## Carbon vacancies in crystals that contain carbon: defect formation energy and density of states near the Fermi level

We ran r2SCAN calculations in VASP 6.6.1 for 9 carbon vacancies in crystals that contain carbon and report their defect formation energy and density of states near the Fermi level in the following table.

| crystal | crystal structure | defect | defect formation energy (eV) | DOS within 0.4 eV of the Fermi level (states/eV per atom) |
|---|---|---|---|---|
| WSiC2 | R3m | C vacancy (4-fold site), cell of 27 atoms | 0.234 | 0.372 |
| Hf5NbC6 | P-3m1 | C vacancy (site 1 of 3), cell of 47 atoms | 2.010 | 0.213 |
| HfTiC2 | R-3m | C vacancy, cell of 27 atoms | 1.263 | 0.175 |
| TiTaNbC3 | I4mm | C vacancy (next to 1 Nb, 1 Ta and 4 Ti), cell of 29 atoms | 0.928 | 0.321 |
| ZrHfC2 | R-3m | C vacancy, cell of 27 atoms | 1.565 | 0.162 |
| Ti6AlSiC4 | P-6m2 | C vacancy (site 2 of 2), cell of 47 atoms | 2.649 | 0.345 |
| W2MoC3 | P-6m2 | C vacancy (next to 3 Mo and 3 W), cell of 23 atoms | 2.805 | 0.281 |
| GePb4C3 | P-4m2 | C vacancy (site 1 of 2), cell of 31 atoms | -2.952 | 0.226 |
| TiWSi3C5 | P3m1 | C vacancy (next to 3 Si and 1 W), cell of 39 atoms | 1.803 | 0.258 |

The highest density of states near the Fermi level belongs to the C vacancy in WSiC2, at 0.372 states/eV per atom. The lowest belongs to the C vacancy in ZrHfC2, at 0.162 states/eV per atom. For these crystals, knowing the density of states near the Fermi level tells you little about the defect formation energy. For the defect energies, the defects are taken as neutral and the atoms are exchanged with the pure elements.